The table lists the maximum atomic spin moments of 18 crystals of space group R3. The values were calculated with r2SCAN in VASP 6.6.1. All structures were first relaxed with PBE+U. The values were then calculated on these structures. The mean atomic mass was not computed in the calculations. It is derived from the formula.

```
crystal      mean atomic mass (u)  max. spin moment of an atom (μB)
RbMnP3O9                       27                              4.60
Mn3SO6                         29                              4.53
Mn2FeWO6                       45                              4.48
Fe4B3C3O15                     21                              4.03
RbFeP3O9                       27                              3.69
Fe3Co3B4O12                    26                              3.60
GaCo2SbO6                      41                              2.69
ScCo2SbO6                      38                              2.65
SrCrI6O18                      46                              2.08
Ti2VCuO6                       31                              1.92
ZnNiSn2O6                      46                              1.69
Ni2BiSbO6                      54                              1.64
Ni3SnO6                        39                              1.54
Na2VSi3O9                      22                              1.09
MgVSb2O6                       41                              1.00
Na7VO6                         22                              0.00
AlCo3B6O15                     20                              0.00
Li4VAg3O6                      36                              0.00
```

No clear link between the mean atomic mass and the maximum atomic spin moment appears in these data. The 3 crystals that contain manganese have a mean maximum atomic spin moment of 4.54 μB. The others have a mean of 1.84 μB.